Crystals of space group C2, calculated volume per atom and effective electron mass

The table lists the volume per atom and effective electron mass of 18 crystals of space group C2, calculated with PBEsol in the unnamed code. The mean atomic mass is not calculated but follows from the formula.

\begin{tabular}{lrrr}
\hline
crystal & mean atomic mass (u) & volume per atom (Å³) & electron mass (mₑ) \\
\hline
Mg2GeSnAs2P2 & 56 & 24.644 & 0.1 \\
Ge3Sn3N8 & 49 & 12.908 & 0.1 \\
Al2Ga2GeSb2Te & 80 & 27.683 & 0.1 \\
Al2Ga4P5N & 42 & 18.296 & 0.2 \\
Mg6TeS5 & 36 & 24.077 & 0.3 \\
Cd2AsP3 & 65 & 22.316 & 0.3 \\
KAgSb2S4 & 65 & 25.964 & 0.3 \\
ZnSi2GeO7 & 28 & 10.335 & 0.4 \\
K2Ag2SiGeO6 & 41 & 14.695 & 0.4 \\
LuScGe2O7 & 43 & 12.872 & 0.4 \\
Na3LiH8N4 & 9 & 10.586 & 0.5 \\
HfZnSi2O7 & 37 & 11.496 & 0.5 \\
MnZnAl4Te8 & 89 & 30.005 & 0.5 \\
SnC3O8 & 24 & 9.409 & 0.7 \\
Si4GeSnO12 & 28 & 13.545 & 0.7 \\
RbCuH2O2 & 31 & 15.654 & 0.8 \\
ScPSe2S2 & 50 & 23.882 & 0.8 \\
YScSi2O7 & 27 & 12.092 & 1.8 \\
\hline
\end{tabular}

- The volume per atom ranges from 9.409 Å³ for SnC3O8 to 30.005 Å³ for MnZnAl4Te8.
- The volume per atom mostly follows the mean atomic mass, being larger in crystals whose mean atomic mass is higher.
- Ge3Sn3N8 and Mg6TeS5 run against the tendency. Ge3Sn3N8 has the higher mean atomic mass, 49 u against 36 u, yet the smaller volume per atom, 12.908 Å³ against 24.077 Å³.
- Crystals that contain tellurium (3 in the table) average 27.255 Å³ in volume per atom, the remaining ones 15.913 Å³.

Calculations of this kind do not show whether all of these crystals can be made. Some exist only on paper.